The table lists effective electron mass and volume per atom for 17 crystals that contain silicon. All values were calculated with AM05 in VASP.

```
crystal      structure  electron mass (mₑ)  volume per atom (Å³)
Si10GeSn            Cm               0.264                21.340
SiC        zinc blende               0.287                10.331
Si2GeSnO8         Pmmm               0.301                 9.374
In2SiGeO7           Cm               0.302                12.544
Si2GeSnO8         Imm2               0.310                 9.403
HfSiGe2O8         Cmmm               0.330                 9.840
HfSiC2            P3m1               0.332                12.924
Ga2SiGeO7           Cm               0.333                11.103
Be2SiSnN4         Ama2               0.360                 9.671
SiSnC2            P3m1               0.413                13.131
SiO2            P6_222               0.530                13.909
Sr2SiO4         I4/mmm               0.532                11.989
HfSiO4            Cmmm               0.539                10.103
SiO2              C2/c               0.565                15.778
Si3GeO8             C2               0.671                15.302
TiSiO4            Cmmm               0.830                 9.126
TiSiO4           F-43m               3.711                20.643
```

TiSiO4 (F-43m) has the largest effective electron mass in the table, 3.711 mₑ. Si10GeSn has the smallest effective electron mass, 0.264 mₑ. Knowing the effective electron mass of a crystal here says little about its volume per atom. Some of these crystals exist only on paper. Calculations of this kind do not show which ones can be made.